A table of net spin moment per atom and formation energy for crystals that contain chromium

What follows is a table of 14 crystals that contain chromium together with their net spin moment per atom and formation energy. The values are not measured but calculated, using PBE+U as implemented in VASP. Of the quantities in the table, only the mean atomic mass is not a calculated result, being given by the formula of each crystal.

\begin{tabular}{lrrr}
\hline
crystal & net moment per atom (μB) & formation energy (eV/atom) & mean atomic mass (u) \\
\hline
CrCuAgO3 (Pnna) & 0.335 & -1.24 & 45 \\
Cr3Cu2O7 (P2\_1/m) & 0.500 & -1.65 & 33 \\
CrCuSO5 (C2/m) & 0.375 & -1.71 & 28 \\
Li4Cr3Ni3O12 (F222) & 0.455 & -1.75 & 25 \\
CrFe2Sb3O9 (C2/m) & 0.000 & -1.75 & 45 \\
MnCr4O10 (C2/m) & 0.733 & -1.85 & 28 \\
V2CrCuO8 (C2/m) & 0.083 & -1.97 & 29 \\
KMnCrO4 (Pnma) & 0.857 & -2.02 & 30 \\
Rb2Cr4O7 (Cm) & 0.923 & -2.04 & 38 \\
CsCrW2O7 (P2\_1) & 0.455 & -2.12 & 60 \\
MgZn3Cr8O16 (Cm) & 0.000 & -2.36 & 32 \\
Sr2MnCrO5 (Ima2) & 0.778 & -2.58 & 40 \\
Ca2V2CrO8 (C2/m) & 0.308 & -2.78 & 28 \\
K3Cr2F9 (P6\_3/mmc) & 0.000 & -3.09 & 28 \\
\hline
\end{tabular}

Grouping the crystals shows a mean net spin moment per atom of 0.789 μB for the 3 that contain manganese, set against 0.312 μB for all the others. No clear connection between the formation energy and the net spin moment per atom can be made out in this table.